For 7 point defects in crystals that contain germanium, the change in volume per atom and distance to the site's neighbours were computed at the r2SCAN level with the unnamed plane-wave code. The table gives the results.

```
crystal   crystal structure                      defect  change in volume (%)  mean distance to neighbours (Å)
YGe3                   Cmcm  Lu-doped, cell of 32 atoms                −0.648                            3.009
Ge                  diamond                    6.25% Li                −0.417                            2.756
Pt2Ge                 P-62m                    8.33% Pd                −0.377                            2.729
Fe3Ge              P6_3/mmc                    5.56% Ni                −0.373                            2.576
Si2Ge3Sn               P3m1  In-doped, cell of 48 atoms                −0.156                            2.567
SiGe4                  R-3m  Al-doped, cell of 70 atoms                 0.294                            2.457
Ge3SnC4                  Pm  Li-doped, cell of 32 atoms                 0.662                            2.167
```

The ranking by distance to the site's neighbours is the exact reverse of the ranking by change in volume per atom. No crystal in the table exceeds the change in volume per atom of Li-doped Ge3SnC4, and none falls below that of Lu-doped YGe3.